# Crystals of three elements compared by net spin moment per atom and density of states near the Fermi level

We report here the net spin moment per atom and density of states near the Fermi level of 7 crystals of three elements. Each value comes from a PBE+rVV10L calculation run in VASP 6.6.1. Structural relaxation had been done separately, with PBE+D3(BJ), prior to the calculations reported here.

```
crystal,structure,net moment per atom (μB),DOS within 0.2 eV of the Fermi level (states/eV per atom)
TaVSe4,P-6m2,0.148,0.640
VPt2Se6,C2/m,0.160,0.461
VPtS4,P2/m,0.182,0.434
YMoSe3,P3m1,0.239,0.482
V2TeS3,P3m1,0.263,0.600
Fe2PBr,P4mm,1.114,0.632
Fe2AsI,P4mm,1.153,0.572
```

The largest net spin moment per atom in the table belongs to Fe2AsI, at 1.153 μB, and the smallest to TaVSe4, at 0.148 μB. In this table, the net spin moment per atom and the density of states near the Fermi level show no clear relation to each other. Averaged over the 4 crystals that contain vanadium, the net spin moment per atom is 0.188 μB. For the remaining crystals the average is 0.835 μB.